Calculated band gap and formation energy of crystals of space group I4mm that contain tin

I used Quantum ESPRESSO with PBE to calculate the band gap and formation energy for 10 crystals of space group I4mm that contain tin. The table gives the values I obtained. I added the mean atomic mass for comparison. It is taken from the formula and is not an output of the calculations.

| crystal | band gap (eV) | mean atomic mass (u) | formation energy (eV/atom) |
|---|---|---|---|
| In5Sn7 | 0.0 | 117.09 | 0.10 |
| SnP | 0.0 | 74.84 | -0.02 |
| InAuSn | 0.0 | 143.50 | -0.06 |
| WSnS5 | 0.0 | 66.12 | -0.08 |
| Ir5Sn7 | 0.0 | 149.34 | -0.22 |
| Sn2Pb3Te3Se2 | 0.2 | 139.98 | -0.40 |
| SnPb2TeS2 | 0.7 | 120.80 | -0.42 |
| ZnSn2PbO4 | 1.4 | 71.75 | -1.21 |
| WSnO5 | 2.0 | 54.65 | -1.69 |
| BaTi2SnO6 | 1.6 | 44.78 | -2.71 |

I found the highest formation energy for In5Sn7, at 0.10 eV/atom, while the lowest belongs to BaTi2SnO6, at -2.71 eV/atom. Crystals with a larger band gap mostly have a lower formation energy, though this is a tendency and not a strict rule. I noticed at least one case that does not fit. With 2.0 eV, the band gap of WSnO5 is larger than the 1.6 eV of BaTi2SnO6, but the formation energy of WSnO5 is higher, at -1.69 eV/atom against -2.71 eV/atom. For the 3 crystals that contain oxygen, I got a mean formation energy of -1.87 eV/atom, compared with -0.16 eV/atom for all other crystals in the table. The band gaps in this report come from PBE, which usually gives smaller values than measurements do. Calculations of this kind say nothing about whether all of these crystals can be made, and a few of them have only been described on paper.